Calculations with rVV10 in the unnamed code supplied the maximum shift of a host atom and gap between filled and empty levels shown below for 9 point defects in crystals that contain gallium.

```
crystal        crystal structure                                                                               defect  max. shift of a host atom (Å)  gap between filled and empty levels (eV)
Li3AlGa2Se3S3                 Cm                                           Li vacancy (site 2 of 2), cell of 35 atoms                            0.1                                      0.00
Al3Ga5Se4S4                 P3m1                                     Ga-on-S antisite (site 2 of 4), cell of 48 atoms                            0.2                                      0.00
GaIn3Se3S                   P3m1                                                          S vacancy, cell of 31 atoms                            0.2                                      0.31
GaInSeS                    P-6m2                                                          S vacancy, cell of 31 atoms                            0.2                                      0.27
AlGa7Se5S3                  P3m1                                            S vacancy (site 2 of 3), cell of 47 atoms                            0.2                                      0.30
Ga3TlGe4Te4                   Cm                                                    Ge interstitial, cell of 25 atoms                            0.3                                      0.00
Ga8Se5S3                    P3m1                                                    Cu interstitial, cell of 49 atoms                            0.4                                      0.00
GaIn3Se4                      Cm  Se vacancy (site 1 of 4), +1% biaxial strain in the (10-10) plane, cell of 31 atoms                            0.7                                      0.09
AlGa2Te3                    C2/m                                                    Xe interstitial, cell of 37 atoms                            1.4                                      0.28
```

The values give no sign of a systematic link between the gap between filled and empty levels and the maximum shift of a host atom. Splitting the table gives a mean gap between filled and empty levels of 0.22 eV for the 3 crystals that contain indium and of 0.10 eV for all others.